The table collects calculated change in volume per atom and distance to the site's neighbours for 10 point defects in crystals that contain cadmium. The method was r2SCAN, and the unnamed program.

```
crystal    crystal structure                      defect  change in volume (%)  mean distance to neighbours (Å)
Zn3CdO4                 P3m1                    4.17% Al                 −0.35                           1.8071
Zn5CdO6                 P3m1  Ag-doped, cell of 48 atoms                  1.13                           2.2151
Zn7CdS8                 P3m1  Li-doped, cell of 64 atoms                 −1.03                           2.3598
CdCu2GeS4             Pmn2_1  Ag-doped, cell of 32 atoms                 −0.50                           2.5311
CdO                rock salt                    12.5% As                  8.94                           2.5427
Zn2CdSe3              P6_3mc  Ga-doped, cell of 36 atoms                  1.26                           2.5503
CdTe             zinc blende  Pd-doped, cell of 32 atoms                 −1.72                           2.6500
Cd3Hg2S5                 R3m                       5% Bi                  2.06                           2.7951
NaCdSb                  Pnma  In-doped, cell of 24 atoms                  0.71                           2.9441
CdPb3Te4                R-3m  Ag-doped, cell of 32 atoms                 −0.82                           3.0666
```

The largest change in volume per atom in the table belongs to CdO with 12.5% As, at 8.94 %, and the smallest to Pd-doped CdTe, at −1.72 %. There is no obvious connection here between distance to the site's neighbours and change in volume per atom. If we separate the 3 crystals that contain oxygen from the rest, we find a mean change in volume per atom of 3.24 % for them and of −0.01 % for the others. The distance to the site's neighbours of CdO with 12.5% As (2.5427 Å) is close to that of Ga-doped Zn2CdSe3 (2.5503 Å). Their change in volume per atom, however, differs clearly: 8.94 % against 1.26 %.